### Crystals of space group R-3c that contain oxygen, with minimum direct gaps

Given below are minimum direct gaps of 9 crystals of space group R-3c that contain oxygen, as calculated with RPBE using GPAW 26.7.0. Relaxation of the structures was done earlier, with PBEsol, a different method. The mean atomic mass column is fixed by composition and is not a result of the calculations.

```
crystal  minimum direct gap (eV)  mean atomic mass (u)
LiBiO3                      0.91                 52.78
In2O3                       1.34                 55.53
ZrPb4O6                     1.64                 92.37
Ga2O3                       3.05                 37.49
Ba4ZrO6                     3.37                 66.96
Sc2O3                       4.41                 27.58
Y2O3                        4.90                 45.16
MgCO3                       5.77                 16.86
Al2O3                       6.23                 20.39
```

A larger minimum direct gap mostly goes with a lower mean atomic mass here. Compare ZrPb4O6 (minimum direct gap 1.64 eV, mean atomic mass 92.37 u) with LiBiO3 (minimum direct gap 0.91 eV, mean atomic mass 52.78 u). ZrPb4O6 has the larger minimum direct gap, yet the higher mean atomic mass.